**Results for films with (11-20) faces: electron affinity, minimum direct gap and ionisation energy**

Below are 12 films with (11-20) faces. Their electron affinity, minimum direct gap and ionisation energy come from HSEsol calculations run in VASP. The crystal structures were relaxed beforehand with r2SCAN, a different method from the one used for these values.

| crystal | crystal structure | film | electron affinity (eV) | minimum direct gap (eV) | ionisation energy (eV) |
|---|---|---|---|---|---|
| AlGaSbAs(11-20) | R3m | 4.2 Å | 3.5 | 2.2 | 5.693 |
| InCdSbS(11-20) | R3m | 11.0 Å | 3.9 | 1.4 | 5.309 |
| Si3Sn(11-20) | P3m1 | 4.0 Å, H-capped | 2.5 | 3.7 | 5.965 |
| Si2GeSn(11-20) | P3m1 | 8.2 Å, H-capped | 3.2 | 2.5 | 5.133 |
| Ga2AsP(11-20) | R3m | 7.8 Å | 3.9 | 2.3 | 5.606 |
| AlGa4P5(11-20) | R3m | 7.7 Å | 4.0 | 2.3 | 5.927 |
| Cd2HgTeS2(11-20) | P3m1 | 4.3 Å | 3.7 | 2.6 | 6.235 |
| Al3In2P5(11-20) | R3m | 4.0 Å | 3.5 | 2.9 | 6.293 |
| GeSnTeSe(11-20) | R3m | 6.3 Å | 4.2 | 1.3 | 5.125 |
| B3SbAs2(11-20) | P3m1 | 3.5 Å | 3.9 | 2.2 | 5.774 |
| InAs(11-20) | wurtzite | 4.3 Å | 3.4 | 2.4 | 5.797 |
| Y2ScAlO6(11-20) | P-6m2 | 7.1 Å | 1.5 | 4.6 | 6.155 |

Of the crystals in the table, Al3In2P5(11-20) has the highest ionisation energy, 6.293 eV, and GeSnTeSe(11-20) the lowest, 5.125 eV. On the whole, the ionisation energy rises with the minimum direct gap: where the minimum direct gap is larger, the ionisation energy tends to be higher too. Si2GeSn(11-20) and B3SbAs2(11-20) go the other way. Although the minimum direct gap of Si2GeSn(11-20) is larger (2.5 eV versus 2.2 eV), its ionisation energy of 5.133 eV is lower than the 5.774 eV found for B3SbAs2(11-20). Averaged over the 3 crystals that contain tin, the ionisation energy is 5.408 eV. Over the rest it is 5.865 eV.